## Electron affinity, ionisation energy and minimum direct gap of films that contain germanium

For 12 films that contain germanium, this entry gives electron affinity, ionisation energy and minimum direct gap as obtained from LDA calculations in VASP. Relaxed structures served as input, obtained beforehand with r2SCAN.

| crystal | crystal structure | film | electron affinity (eV) | ionisation energy (eV) | minimum direct gap (eV) |
|---|---|---|---|---|---|
| Ge2SnO6(001) | C2/c | 5.3 Å | 6.1 | 7.38 | 1.34 |
| GeO2(001) | P4_12_12 | 7.2 Å | 6.1 | 8.23 | 2.17 |
| CdGeAs2(110) | I-42d | 6.3 Å | 4.9 | 5.36 | 0.51 |
| HgGeS(11-20) | P3m1 | 8.9 Å | 4.7 | 5.26 | 1.05 |
| Ge2TeSe(010) | Cm | 6.1 Å | 4.5 | 5.31 | 0.82 |
| Sc2GeTe4(100) | I-4m2 | 5.8 Å | 4.5 | 5.24 | 1.15 |
| Si3Ge4C(11-20) | P3m1 | 3.7 Å | 4.3 | 5.04 | 0.83 |
| SiGeO4(110) | C222_1 | 15.0 Å | 4.3 | 8.52 | 4.23 |
| Ge2Sb2Te5(010) | Cm | 12.0 Å | 4.3 | 4.79 | 0.56 |
| SiGe(10-10) | wurtzite | 16.9 Å, H-capped | 3.8 | 4.36 | 0.54 |
| GeSn(10-10) | wurtzite | 3.7 Å, H-capped | 3.7 | 4.97 | 1.25 |
| SiGe3(11-20) | R3m | 9.9 Å, H-capped | 3.7 | 4.52 | 0.94 |

- Crystals with a higher ionisation energy tend to have a larger electron affinity as well.
- SiGeO4(110) runs against this tendency: its ionisation energy of 8.52 eV is higher than that of HgGeS(11-20) (5.26 eV), yet its electron affinity, 4.3 eV, is smaller than the 4.7 eV of HgGeS(11-20).
- Between SiGe(10-10), at 4.36 eV, and SiGeO4(110), at 8.52 eV, lie all other ionisation energies of the table.
- Among the 3 crystals that contain oxygen, the ionisation energy averages 8.04 eV. The remaining crystals average 4.98 eV.